# Work function and density of states near the Fermi level computed for films with (010) faces

The table below lists the work function and density of states near the Fermi level of 10 films with (010) faces, all calculated with PBE in VASP 6.6.1. The geometries used here come from earlier relaxations with PBEsol.

```
crystal,crystal structure,film,work function (eV),DOS within 0.2 eV of the Fermi level (states/eV per atom)
Ti2CN(010),Pmmn,6.4 Å,3.415,0.301
TiSi(010),Cmmm,6.2 Å,3.580,0.732
ZrTiSi2(010),Pmn2_1,20.1 Å,2.605,0.480
Ga(010),Cmce,19.1 Å,4.618,0.435
Hf4ZnSn(010),C2/m,5.4 Å,3.588,1.034
TiSi2(010),Fddd,4.1 Å,4.398,0.753
FeCoRu(010),–,"8 Å, Ru at the surface",4.933,1.254
AlCo2Ir(010),Immm,4.1 Å,4.769,1.014
Zr3CN2(010),Immm,9.2 Å,2.448,0.239
ZrGe2(010),Cmcm,14.9 Å,4.153,0.324
```

Across the table, the density of states near the Fermi level ranges from 0.239 states/eV per atom for Zr3CN2(010) to 1.254 states/eV per atom for FeCoRu(010). The density of states near the Fermi level tends to follow the work function, being higher for most crystals whose work function is larger. Ga(010) and Hf4ZnSn(010) run against this tendency. Although the work function of Ga(010) is larger, 4.618 eV as against 3.588 eV, its density of states near the Fermi level (0.435 states/eV per atom) is lower than that of Hf4ZnSn(010) (1.034 states/eV per atom). For the 3 crystals that contain zirconium, the mean density of states near the Fermi level comes to 0.348 states/eV per atom, and for the rest it comes to 0.789 states/eV per atom.